Calculated density of states near the Fermi level and work function of films that contain gold

This table lists 7 films that contain gold together with their density of states near the Fermi level and work function, each computed with vdW-DF-C09 as implemented in SIESTA. All structures had been optimised with PBEsol before the present calculations.

```
crystal,crystal structure,film,DOS within 0.2 eV of the Fermi level (states/eV per atom),work function (eV)
NiAu(001),C2/m,4.3 Å,1.5,5.2
Li2Au3Pd3(111),–,"9 Å, Pd at the surface",0.3,4.6
Ni3AuPd2(100),–,"13 Å, Au at the surface",1.5,5.2
CuAu5Sn6(10-10),P-3m1,7.5 Å,0.6,4.2
In3Au2Sn(10-11),R-3m,4.0 Å,0.6,4.1
Li2Al3Au3(111),–,"9 Å, Al at the surface",0.4,4.0
GaCoAgAu(110),P4mm,4.1 Å,1.0,4.6
```

On the whole, the data show a positive tendency, with a larger work function mostly found alongside a higher density of states near the Fermi level. One exception is In3Au2Sn(10-11) relative to Li2Au3Pd3(111). The density of states near the Fermi level is 0.6 states/eV per atom for In3Au2Sn(10-11) and 0.3 states/eV per atom for Li2Au3Pd3(111), but the work function of In3Au2Sn(10-11), 4.1 eV, is smaller than the 4.6 eV of Li2Au3Pd3(111).